# Elastic constant C12, Young's modulus, transverse speed of sound and density of crystals that contain titanium from calculation

The table below lists the elastic constant C12, Young's modulus, transverse speed of sound and density of 9 crystals that contain titanium, calculated at the SevenNet-0 level with SevenNet 0.13.0.

```
crystal             C12 (GPa)  Young's modulus (GPa)  transverse speed of sound (km/s)  density (g/cm³)
Zr2HfTi3N6 (P3m1)      190.70                  289.8                              3.83              7.5
Hf2Ti2VN5 (R3m)        188.48                  227.3                              3.02              9.2
TiSiC2 (R3m)           144.82                  183.5                              4.40              3.5
Ti2ZnNiO6 (R3)         139.94                  141.9                              3.25              5.0
Mg2TiSiO6 (R3)         138.79                  214.6                              4.72              3.7
TiAl (P4/mmm)           93.60                   68.8                              2.54              3.8
TiZn3 (Cu3Au type)      87.57                   65.6                              1.87              6.7
TiAl12 (Im-3)           64.89                   58.8                              2.75              2.8
K2TiF6 (P-3m1)          20.72                   24.1                              1.77              2.8
```

In general, a higher elastic constant C12 goes along with a higher density in this set. For TiSiC2 and TiZn3 the tendency does not hold. With 144.82 GPa, the elastic constant C12 of TiSiC2 is higher than the 87.57 GPa of TiZn3, yet its density, 3.5 g/cm³, is lower than 6.7 g/cm³.